Calculations with PBEsol in VASP give the density and mean nearest-neighbour distance of the 11 crystals of space group Imm2 shown in the table. Note on the columns: the mean atomic mass is obtained from the formula, not from the calculations. Calculations of this kind do not show whether all of these crystals can be made. Some of them exist only on paper.

| crystal | density (g/cm³) | mean atomic mass (u) | mean nearest-neighbour distance (Å) |
|---|---|---|---|
| Al2B3N5 | 3.44 | 15.6 | 1.64 |
| YAl3InN5 | 5.65 | 35.5 | 2.08 |
| GaIn4Sb3As2 | 5.65 | 104.4 | 2.63 |
| In2BAs3 | 5.72 | 77.5 | 2.28 |
| Ge2Sn3C | 6.03 | 85.6 | 2.25 |
| Ba4Cu4SbAsP2 | 6.04 | 88.5 | 2.73 |
| In3As2N | 6.06 | 84.7 | 2.33 |
| Nb2SiO | 7.04 | 57.5 | 2.33 |
| Ti2Mo2CN | 7.09 | 52.3 | 2.03 |
| Zr4NbC3N2 | 7.21 | 52.2 | 2.27 |
| Cu4Au3 | 14.43 | 120.7 | 2.58 |

Crystals with a higher mean atomic mass tend to have a larger mean nearest-neighbour distance as well. The trend does not hold for every pair. Ge2Sn3C has the higher mean atomic mass (85.6 u against 57.5 u), yet its mean nearest-neighbour distance is smaller than that of Nb2SiO (2.25 Å against 2.33 Å). The tendency fails for Cu4Au3 and Ba4Cu4SbAsP2 too. Although the mean atomic mass of Cu4Au3, 120.7 u, is higher than that of Ba4Cu4SbAsP2, 88.5 u, the mean nearest-neighbour distance of Cu4Au3, 2.58 Å, is smaller than that of Ba4Cu4SbAsP2, 2.73 Å. The mean nearest-neighbour distance ranges from 1.64 Å for Al2B3N5 to 2.73 Å for Ba4Cu4SbAsP2.